Table of elastic constant C11, elastic constant C13, elastic constant C12 and elastic constant C33 for crystals that contain sulfur

Using SevenNet at the SevenNet-l3i5+D3(BJ) level, we calculated the elastic constant C11, elastic constant C13, elastic constant C12 and elastic constant C33 of 10 crystals that contain sulfur. The results are tabulated below.

\begin{tabular}{lrrrr}
\hline
crystal & C11 (GPa) & C13 (GPa) & C12 (GPa) & C33 (GPa) \\
\hline
HS (P4\_12\_12) & 26.4 & 10 & 9 & 19.5 \\
Al4Te2SeS (P3m1) & 62.3 & 14 & 25 & 29.8 \\
TiSiS4 (P-4m2) & 99.0 & 9 & 2 & 33.0 \\
Pt2SnS6 (P-31m) & 127.2 & 22 & 46 & 33.0 \\
ZrHfSn2Se2S6 (P3m1) & 110.7 & 13 & 37 & 33.7 \\
Zr2Se3S (P3m1) & 101.3 & 18 & 31 & 51.3 \\
HfS2 (CdI2 type) & 137.9 & 16 & 34 & 55.1 \\
AlAgS2 (I-42d) & 92.3 & 63 & 67 & 79.3 \\
MgS (P6\_3mc) & 88.0 & 44 & 51 & 90.3 \\
KNbS3 (R3m) & 81.5 & 46 & 48 & 91.1 \\
\hline
\end{tabular}

The elastic constant C33 ranges from 19.5 GPa for HS to 91.1 GPa for KNbS3. On the whole, the elastic constant C33 tends to rise with the elastic constant C13. For Pt2SnS6 and HfS2 the pattern is reversed: Pt2SnS6 has the higher elastic constant C13 (22 GPa vs 16 GPa) but the lower elastic constant C33 (33.0 GPa vs 55.1 GPa).